The table lists the density and basal-plane Drude plasma energy of 9 crystals of space group P-3m1, calculated with PBEsol in VASP 6.6.1.

```
crystal   density (g/cm³)  basal-plane Drude plasma energy (eV)
TaNbN2               11.8                                   4.7
Y3Mg2Al               3.8                                   3.1
HfV2N3                9.5                                   5.3
NiAuSn2              10.7                                   7.0
ZrNb2C3               7.5                                   5.6
AlCo2Si2              5.5                                   4.8
PtRu                 17.3                                   7.7
PdRh                 12.4                                   7.4
Mg2ZnAu3             11.8                                   8.3
```

- The density and the basal-plane Drude plasma energy tend to rise together in this table.
- TaNbN2 has a higher density than ZrNb2C3 (11.8 g/cm³ against 7.5 g/cm³), yet its basal-plane Drude plasma energy is lower, at 4.7 eV against 5.6 eV.
- Among the crystals listed, Mg2ZnAu3 has the highest basal-plane Drude plasma energy, at 8.3 eV, and Y3Mg2Al the lowest basal-plane Drude plasma energy, at 3.1 eV.